## Calculated volume per atom and density of crystals that contain gallium

In SevenNet 0.13.0, with SevenNet-0, the volume per atom and density were calculated for 14 crystals that contain gallium, and the table reports the results. The mean atomic mass is not a calculated result but follows from the formula.

| crystal | volume per atom (Å³) | density (g/cm³) | mean atomic mass (u) |
|---|---|---|---|
| Al2Ga3InSb6 (P3m1) | 31.20 | 4.9 | 92.38 |
| AlGa2As3 (Imm2) | 23.70 | 4.6 | 65.20 |
| Ga3InN4 (Cm) | 12.77 | 6.2 | 47.50 |
| Ga5Sb2As3 (R3m) | 26.09 | 5.2 | 81.69 |
| Ga3Co2 (P-4c2) | 13.99 | 7.8 | 65.41 |
| AlGa2As2P (Imm2) | 22.65 | 4.2 | 57.87 |
| Ga4SbAs3 (P-43m) | 25.17 | 5.2 | 78.18 |
| Sc4AlGaN6 (P4/nmm) | 10.74 | 4.6 | 30.05 |
| MgGa2Se4 (I-4) | 26.21 | 4.3 | 68.52 |
| Al2GaBBi4 (P3m1) | 29.94 | 6.7 | 121.30 |
| Ga2Pt (antifluorite) | 18.03 | 10.3 | 111.51 |
| GaPt2W (Heusler) | 15.98 | 16.7 | 160.93 |
| Al5Ga2BN8 (P3m1) | 10.34 | 4.0 | 24.83 |
| AlGa4PN4 (Imm2) | 13.27 | 4.9 | 39.29 |

The highest density in the table belongs to GaPt2W (16.7 g/cm³), the lowest to Al5Ga2BN8 (4.0 g/cm³). Taken over the whole table, a higher density is mostly found together with a higher mean atomic mass. Compare Al2Ga3InSb6 and Ga3Co2. Although the mean atomic mass of Al2Ga3InSb6 is higher (92.38 u against 65.41 u), its density (4.9 g/cm³) is lower than the 7.8 g/cm³ of Ga3Co2. In spite of the heavier atoms of Al2Ga3InSb6, each one takes up 31.20 Å³ against 13.99 Å³ in Ga3Co2, and this makes Al2Ga3InSb6 the less dense crystal. On average, the density is 4.8 g/cm³ for the 7 crystals that contain aluminium and 8.0 g/cm³ for the rest.